The table below lists the effective electron mass and elastic constant C33 of 10 crystals that contain scandium, all calculated with PBE in CP2K 2026.2.

```
crystal    structure  electron mass (mₑ)  C33 (GPa)
ScAlO3           R3m                 1.6     286.38
YScN2           P3m1                 0.7     166.49
ScAgS2           R3m                 0.7     143.94
KScTeS           R3m                 0.7      69.89
ScGaCu2O4      P-3m1                 0.5     391.35
ScInN2          R-3m                 0.4     338.07
RbScZnN2       P-4m2                 0.3      83.22
Sc3In2N5      I4/mmm                 0.3     291.24
RbScCdN2       P-4m2                 0.3      71.51
ScInN2          P3m1                 0.2     165.33
```

In these crystals, the elastic constant C33 does not follow the effective electron mass in any clear way. The highest elastic constant C33 belongs to ScGaCu2O4 (391.35 GPa) and the lowest to KScTeS (69.89 GPa).

Calculations like these say nothing about whether each crystal can be made, and some of the crystals are purely theoretical.